## A computational survey of defect formation energy and outward shift of the neighbours in point defects in crystals that contain copper

The table below summarises the defect formation energy and outward shift of the neighbours of 9 point defects in crystals that contain copper. All values were obtained from PET-OMAD-S calculations performed in UPET.

```
crystal,crystal structure,defect,defect formation energy (eV),mean outward shift of neighbours (Å)
LaGa3Cu,I4mm,"La vacancy, cell of 24 atoms",3.4,0.0
CuPd3,I4/mmm,"Pd vacancy (site 2 of 2), cell of 31 atoms",1.3,0.0
Cu3AgAs4S4,Pm,"As vacancy (site 2 of 4), cell of 23 atoms",1.3,-0.1
ZnCu7,P2/m,"Zn vacancy, cell of 31 atoms",1.2,0.0
Cu2Sb,P4/nmm,"Cu-on-Sb antisite, cell of 24 atoms",0.9,-0.1
Al6Cu2Ru,P-3m1,"Cu vacancy, cell of 35 atoms",0.8,-0.1
CuRh2N2Cl2,R3m,"Rh-on-Cu antisite (3-fold site), cell of 28 atoms",0.3,0.0
Al4CuRu,I422,"Ru-on-Cu antisite, cell of 24 atoms",-0.3,0.0
Cu4IBr3,P-43m,"Cu vacancy, cell of 31 atoms",-0.7,0.0
```

Of the crystals considered, the La vacancy in LaGa3Cu has the highest defect formation energy, at 3.4 eV, whereas the Cu vacancy in Cu4IBr3 has the lowest, at -0.7 eV. The defect formation energy and the outward shift of the neighbours do not appear to be related in any systematic way here. Only neutral defects are considered, and their energies correspond to atoms being exchanged with the pure elements.